### Computed band gaps of crystals that contain indium

The following table gives the band gaps of 10 crystals that contain indium. The values are results of LAK calculations carried out in VASP. The structures used here come from an earlier relaxation carried out with r2SCAN. The mean atomic mass is fixed by the composition and is not an outcome of the calculations.

| crystal | structure | band gap (eV) | mean atomic mass (u) |
|---|---|---|---|
| Hf5InN6 | C2/m | 0.000 | 91 |
| Sr2TaInO6 | C2/m | 4.933 | 57 |
| Ga2InN3 | I-4m2 | 1.404 | 49 |
| LuYIn6 | P4/mmm | 0.000 | 119 |
| Al5InSb6 | P3m1 | 1.101 | 82 |
| Al5InN6 | P3m1 | 2.148 | 28 |
| Li3In2 | R-3m | 0.000 | 50 |
| In2Se2S | Cm | 0.970 | 84 |
| Hf2InC | P6_3/mmc | 0.000 | 121 |
| AlIn4As5 | R3m | 0.867 | 86 |

On the whole, the band gap is smaller where the mean atomic mass is higher. An exception is In2Se2S: its mean atomic mass is higher than that of Li3In2 (84 u against 50 u), yet its band gap is larger (0.970 eV against 0.000 eV).